# Table of gap between filled and empty levels and outward shift of the neighbours for point defects in crystals that contain platinum

For 10 point defects in crystals that contain platinum, the table gives the gap between filled and empty levels and outward shift of the neighbours as calculated with rev-vdW-DF2 in VASP.

```
crystal,crystal structure,defect,gap between filled and empty levels (eV),mean outward shift of neighbours (Å)
HfPtSe2S2,Pm,"S-on-Se antisite (next to 1 Hf and 2 Pt), cell of 24 atoms",0.5,-0.01
Pt2SnSe3S3,P3m1,"Pt vacancy (next to 6 S), cell of 35 atoms",0.0,0.14
PdPtSe3S,P2_1,"Se vacancy (site 3 of 3), cell of 23 atoms",0.1,-0.22
PdPtTe4,P2_1/c,"Pd-on-Pt antisite, cell of 24 atoms",0.0,0.01
PdPtSe2S2,P-1,"Pt-on-Se antisite (next to 2 Pd and 1 Se), cell of 24 atoms",0.3,-0.12
PtSnS4,P-3m1,"S vacancy (next to 3 Pt), cell of 23 atoms",0.4,0.03
PtSn2Se2S4,P-3m1,"S vacancy (next to 3 Pt), cell of 35 atoms",0.1,0.07
PtSn3Se8,P-3m1,"Pt-on-Sn antisite (site 2 of 2), cell of 36 atoms",0.0,-0.21
PtSnSe3S,Pm,"S vacancy (next to 2 Pt and 1 Sn), cell of 23 atoms",0.0,0.09
PtSnSe2S2,P3m1,"Pt-on-Se antisite (next to 3 Pt), cell of 24 atoms",0.0,-0.18
```

No clear relation between gap between filled and empty levels and outward shift of the neighbours appears in these data. Among these crystals, the Pt vacancy in Pt2SnSe3S3 has the largest outward shift of the neighbours, at 0.14 Å, and the Se vacancy in PdPtSe3S the smallest outward shift of the neighbours, at -0.22 Å.